For 10 crystals of space group P4/mmm that contain selenium, the formation energy and volume per atom were calculated with LDA using GPAW. The results are given in the table.

| crystal | formation energy (eV/atom) | volume per atom (Å³) |
|---|---|---|
| SrWSeO2 | -1.89 | 16.0 |
| SrTaSeO2 | -2.36 | 16.5 |
| GaCuSe2 | -0.27 | 17.3 |
| AgSe3 | 0.10 | 20.7 |
| GeSnSeS | -0.32 | 22.2 |
| GeSnSe2 | -0.30 | 23.3 |
| GeSn2PbSe2S2 | -0.42 | 23.7 |
| K2TaNbSe6 | -0.79 | 25.0 |
| SnPbSeS | -0.51 | 25.2 |
| Sn2Pb2Te2SeS | -0.34 | 28.5 |

The data give no indication of a systematic dependence of the volume per atom on the formation energy. The formation energy ranges from -2.36 eV/atom for SrTaSeO2 to 0.10 eV/atom for AgSe3.